### Calculated volume per atom, width of the top valence band and shortest interatomic distance of crystals with the rock-salt structure

Below are the volume per atom, width of the top valence band and shortest interatomic distance of 14 crystals with the rock-salt structure. All values were calculated with PBEsol in the unnamed plane-wave code.

```
crystal  volume per atom (Å³)  top valence band width (eV)  shortest distance (Å)
PbSe                     28.4                         3.32                  3.051
LiF                       8.1                         1.04                  2.004
NaF                      12.4                         0.58                  2.315
RbBr                     40.1                         0.37                  3.422
MgSe                     20.2                         2.57                  2.725
KBr                      35.1                         0.57                  3.275
BaO                      20.7                         1.63                  2.745
CaSe                     25.3                         1.75                  2.934
KF                       18.7                         0.37                  2.653
CaO                      13.5                         1.26                  2.384
TlCl                     31.8                         2.62                  3.167
MgO                       9.3                         1.79                  2.107
KI                       43.0                         0.64                  3.503
CaS                      22.3                         1.64                  2.817
```

The order by shortest interatomic distance matched the order by volume per atom for every crystal in the table. Across the table, the 3 crystals that contain fluorine had a mean shortest interatomic distance of 2.324 Å, and the others one of 2.921 Å. In the series CaO 2.384 Å, CaS 2.817 Å, CaSe 2.934 Å, where one element moved down its group, the shortest interatomic distance rose at each step. At the top of the range in shortest interatomic distance stood KI with 3.503 Å, and at the bottom LiF with 2.004 Å.